Calculations with SevenNet-0 in SevenNet 0.13.0 yielded the longitudinal speed of sound, shear modulus and formation energy of 11 crystals of space group Cm, which are listed below.

\begin{tabular}{lrrr}
\hline
crystal & longitudinal speed of sound (km/s) & shear modulus (GPa) & formation energy (eV/atom) \\
\hline
Sc2AlGaSiO8 & 7.514 & 59.79 & -2.7904 \\
AlGa2In3N6 & 6.285 & 66.38 & -0.3112 \\
WSiC2 & 6.160 & 52.42 & 0.1344 \\
Ti2Al3Cu & 5.781 & 26.69 & -0.3855 \\
W2MoSi5Ge & 5.617 & 59.22 & -0.3990 \\
K3TaNb2O9 & 5.471 & 26.75 & -2.5523 \\
Si7Ge4Sn & 5.460 & 31.36 & 0.0301 \\
Sc2InBiO6 & 5.053 & 39.66 & -2.4377 \\
Ge11C & 3.763 & 17.23 & 0.1900 \\
MgZn2CdTe4 & 3.318 & 12.43 & -0.5879 \\
Sn4Te3SeS4 & 2.729 & 10.19 & -0.2711 \\
\hline
\end{tabular}

Within this set, the formation energy does not vary in any consistent way with the shear modulus.